We calculated the Fermi velocities of 14 crystals of two elements. The method was HSE06. The program was VASP. The results are collected in the table below. All structures had been relaxed in advance. That relaxation used r2SCAN, a different method. The column with the mean atomic mass needs no calculation. You can get it from the formula alone.

```
crystal             mean atomic mass (u)  mean Fermi velocity (×10⁵ m/s)
HfIr (P4/mmm)                      185.4                            7.21
BiTe (P6_3/mmc)                    168.3                            5.51
TaRh (P4/mmm)                      141.9                            8.38
HfSi (Cmcm)                        103.3                            6.45
Ba2N (R-3m)                         96.2                            4.24
GaSb (I-4m2)                        95.7                           13.98
GaRu3 (Cu3Au type)                  93.2                            5.89
TiTe (NiAs type)                    87.7                            3.65
Ni3Sn (Fm-3m)                       73.7                            7.72
BeTe (rock salt)                    68.3                            7.07
NbSi (Cmcm)                         60.5                            6.70
SiGe (NiAs type)                    50.4                           13.68
NbSi2 (I4/mmm)                      49.7                            8.80
TiN (P6_3/mmc)                      30.9                            6.66
```

- Which crystal has the highest Fermi velocity? The answer is GaSb, with 13.98 ×10⁵ m/s. The lowest Fermi velocity is found for TiTe, with 3.65 ×10⁵ m/s.
- The Fermi velocity and the mean atomic mass do not follow each other in any clear way. Knowing one does not tell you the other in this table.
- The table contains 3 crystals that contain tellurium. For these, the mean Fermi velocity comes to 5.41 ×10⁵ m/s. For all others it comes to 8.16 ×10⁵ m/s.
- A similar Fermi velocity does not mean a similar mean atomic mass. HfIr has 7.21 ×10⁵ m/s and BeTe has 7.07 ×10⁵ m/s. Yet their mean atomic mass values are 185.4 u and 68.3 u.